## Table of density, volume per atom, lattice parameter c and density of states near the Fermi level for crystals of space group P6/mmm

The following data cover 10 crystals of space group P6/mmm. For each, the table gives the density, volume per atom, lattice parameter c and density of states near the Fermi level, calculated with PW91 in Quantum ESPRESSO. The densities here are likely slightly too low, because PW91 usually gives volumes a little larger than measured.

| crystal | density (g/cm³) | volume per atom (Å³) | c (Å) | DOS within 0.2 eV of the Fermi level (states/eV per atom) |
|---|---|---|---|---|
| CaPt5 | 15.2 | 18.5 | 4.4311 | 0.609 |
| TaB2 | 12.2 | 9.2 | 3.3322 | 0.343 |
| LaPd2 | 8.5 | 22.9 | 3.8246 | 0.600 |
| LaRu2 | 8.3 | 22.9 | 4.5294 | 1.165 |
| BaC2 | 7.1 | 12.7 | 4.7919 | 0.269 |
| CaCu5 | 6.5 | 15.2 | 4.0383 | 0.427 |
| LaGa2 | 6.4 | 24.1 | 4.4560 | 0.539 |
| BaSb2 | 5.7 | 36.8 | 4.7216 | 0.584 |
| BaAs2 | 5.5 | 29.0 | 4.6617 | 0.491 |
| BaSi2 | 4.2 | 25.5 | 5.0530 | 0.642 |

The lattice parameter c ranges from 3.3322 Å for TaB2 to 5.0530 Å for BaSi2. Broadly, the lattice parameter c moves against the density: a higher density mostly goes with a smaller lattice parameter c. One exception is CaPt5. Its density is higher than that of LaPd2 (15.2 g/cm³ against 8.5 g/cm³), yet its lattice parameter c is larger (4.4311 Å against 3.8246 Å). Comparing LaRu2 with CaCu5 gives one more exception: LaRu2 has a higher density, 8.3 g/cm³ against 6.5 g/cm³, yet a larger lattice parameter c, 4.5294 Å against 4.0383 Å.